You'll find 17 tin vacancies listed below together with their outward shift of the neighbours and maximum shift of a host atom, each calculated with GFN1-xTB using tblite 0.8.0.

| crystal | crystal structure | defect | mean outward shift of neighbours (Å) | max. shift of a host atom (Å) |
|---|---|---|---|---|
| Si2GeSn | R3m | Sn vacancy, cell of 51 atoms | -0.42 | 0.539 |
| Si2Ge3Sn | I-4m2 | Sn vacancy, cell of 29 atoms | -0.36 | 0.404 |
| SiGeSn2 | P3m1 | Sn vacancy (next to 4 Sn), cell of 31 atoms | -0.84 | 0.997 |
| SiGe6Sn5 | P3m1 | Sn vacancy (site 1 of 5), cell of 35 atoms | -0.36 | 0.397 |
| Si3Sn | P-4m2 | Sn vacancy, cell of 31 atoms | -0.48 | 0.655 |
| Si2Sn | P3m1 | Sn vacancy (site 2 of 4), cell of 35 atoms | -0.88 | 0.900 |
| Si2Sn3 | Cm | Sn vacancy (site 3 of 6), cell of 29 atoms | -0.65 | 1.869 |
| Ge8Sn3C | Pm | Sn vacancy (next to 2 Ge and 2 Sn), cell of 23 atoms | -0.68 | 1.961 |
| Ge3Sn | Fmm2 | Sn vacancy, cell of 31 atoms | -0.18 | 0.209 |
| Si3Ge4Sn | Pmm2 | Sn vacancy, cell of 31 atoms | -0.30 | 0.448 |
| Si2Ge5Sn | P3m1 | Sn vacancy, cell of 31 atoms | -0.34 | 0.380 |
| Si5Sn | P2_1/m | Sn vacancy, cell of 23 atoms | -0.64 | 0.764 |
| SiGe2Sn | Cm | Sn vacancy (site 3 of 3), cell of 23 atoms | -0.27 | 0.502 |
| Ge2Sn3 | R-3m | Sn vacancy (next to 4 Sn), cell of 29 atoms | -0.86 | 0.888 |
| Si4SnC5 | I-4m2 | Sn vacancy, cell of 49 atoms | -0.05 | 0.085 |
| GeSn | zinc blende | Sn vacancy, cell of 31 atoms | -0.44 | 0.442 |
| SiGe7Sn4 | P3m1 | Sn vacancy (site 3 of 4), cell of 35 atoms | -0.43 | 0.469 |

The Sn vacancy in Si4SnC5 has the largest outward shift of the neighbours in the table, at -0.05 Å, and the Sn vacancy in Si2Sn the smallest, at -0.88 Å. If you compare two crystals, the one with the larger outward shift of the neighbours usually has the smaller maximum shift of a host atom. The trend breaks down for the Sn vacancy in SiGe2Sn and the Sn vacancy in Si2Ge3Sn. Although the Sn vacancy in SiGe2Sn has the larger outward shift of the neighbours of the two (-0.27 Å and -0.36 Å), its maximum shift of a host atom is larger than that of the Sn vacancy in Si2Ge3Sn (0.502 Å and 0.404 Å). The Sn vacancy in Si2Sn3 is another exception: its outward shift of the neighbours is larger than that of the Sn vacancy in Ge2Sn3 (-0.65 Å against -0.86 Å), yet its maximum shift of a host atom is larger (1.869 Å against 0.888 Å). The Sn vacancy in Si2Sn3 and the Sn vacancy in Si5Sn have almost the same outward shift of the neighbours (-0.65 Å and -0.64 Å), but their maximum shift of a host atom differs clearly (1.869 Å against 0.764 Å).